Table of mean nearest-neighbour distances for crystals that contain bismuth

This table gives the mean nearest-neighbour distances of 11 crystals that contain bismuth, as obtained from PBE calculations carried out in CP2K 2026.2. Unlike the other columns, the mean atomic mass does not come from the calculations but simply from the formula.

```json
[
  {"crystal": "Au2Bi (cubic Laves)", "mean atomic mass (u)": 200.97, "mean nearest-neighbour distance (Å)": 3.0233},
  {"crystal": "PbBi2Te4 (I-4m2)", "mean atomic mass (u)": 162.22, "mean nearest-neighbour distance (Å)": 3.1595},
  {"crystal": "InAuPdBi (F-43m)", "mean atomic mass (u)": 156.80, "mean nearest-neighbour distance (Å)": 3.0652},
  {"crystal": "CePdBi (half-Heusler)", "mean atomic mass (u)": 151.84, "mean nearest-neighbour distance (Å)": 3.0059},
  {"crystal": "GaBi (P4/mmm)", "mean atomic mass (u)": 139.35, "mean nearest-neighbour distance (Å)": 3.3338},
  {"crystal": "LiBiSe2 (P4mm)", "mean atomic mass (u)": 93.47, "mean nearest-neighbour distance (Å)": 2.7066},
  {"crystal": "NbBiN2Cl2 (Cmmm)", "mean atomic mass (u)": 66.80, "mean nearest-neighbour distance (Å)": 2.2650},
  {"crystal": "MnBiO3 (R3)", "mean atomic mass (u)": 62.38, "mean nearest-neighbour distance (Å)": 2.0383},
  {"crystal": "ZnSiBi2O6 (R3)", "mean atomic mass (u)": 60.74, "mean nearest-neighbour distance (Å)": 1.9554},
  {"crystal": "ScBiO3 (P3m1)", "mean atomic mass (u)": 60.39, "mean nearest-neighbour distance (Å)": 2.2221},
  {"crystal": "Li9BiSb2 (Immm)", "mean atomic mass (u)": 42.91, "mean nearest-neighbour distance (Å)": 2.8619}
]
```

At the two ends of the range in mean nearest-neighbour distance are GaBi, with 3.3338 Å, and ZnSiBi2O6, with 1.9554 Å. In most cases, a larger mean nearest-neighbour distance goes together with a higher mean atomic mass.

A comparison of GaBi with Au2Bi runs against this tendency: GaBi has a larger mean nearest-neighbour distance (3.3338 Å against 3.0233 Å), and yet its mean atomic mass, 139.35 u, is lower than the 200.97 u of Au2Bi. The comparison of Li9BiSb2 with MnBiO3 gives a further counterexample. The mean nearest-neighbour distance is larger for Li9BiSb2 (2.8619 Å) than for MnBiO3 (2.0383 Å), while the mean atomic mass is lower for Li9BiSb2 (42.91 u) than for MnBiO3 (62.38 u).